Below you will find formation energy, bulk modulus and Young's modulus of 14 crystals of space group Pm. The numbers come from MACE-MPA-0 calculations run in MACE.

\begin{tabular}{lrrr}
\hline
crystal & formation energy (eV/atom) & bulk modulus (GPa) & Young's modulus (GPa) \\
\hline
Mg2Hg2TeSe3 & -0.6854 & 40 & 37.5 \\
MgZnCd2SO3 & -1.3497 & 50 & 47.2 \\
NiCuAgSn & 0.0363 & 99 & 73.7 \\
TiNiSiGe & -0.3815 & 115 & 123.9 \\
Ti3PtSi4 & -0.6146 & 131 & 121.2 \\
Ti2NiMoSi4 & -0.4834 & 139 & 173.2 \\
Y3Sc4InN8 & -1.5539 & 177 & 308.2 \\
GaB2AsN4 & -0.1152 & 181 & 188.0 \\
Co3Ni3Si2Ge & -0.3705 & 184 & 161.9 \\
Nb3MoSi4 & -0.4764 & 193 & 212.2 \\
IrRu3Si4 & -0.6419 & 214 & 301.5 \\
CrCo2NiB4 & -0.3099 & 269 & 315.6 \\
NbV2CN2 & -0.5855 & 270 & 212.3 \\
TaNbVN3 & -0.9730 & 322 & 346.0 \\
\hline
\end{tabular}

Sorting by Young's modulus mostly sorts by bulk modulus as well: crystals with a higher Young's modulus generally show a higher bulk modulus. Y3Sc4InN8 and Nb3MoSi4 are a case where it does not hold. Y3Sc4InN8 has 308.2 GPa for Young's modulus and Nb3MoSi4 has 212.2 GPa, yet the bulk modulus of Y3Sc4InN8 is lower, at 177 GPa against 193 GPa. For bulk modulus, the mean is 262 GPa across the 3 crystals that contain niobium and 145 GPa across the others. The highest bulk modulus in the table belongs to TaNbVN3, at 322 GPa, and the lowest to Mg2Hg2TeSe3, at 40 GPa.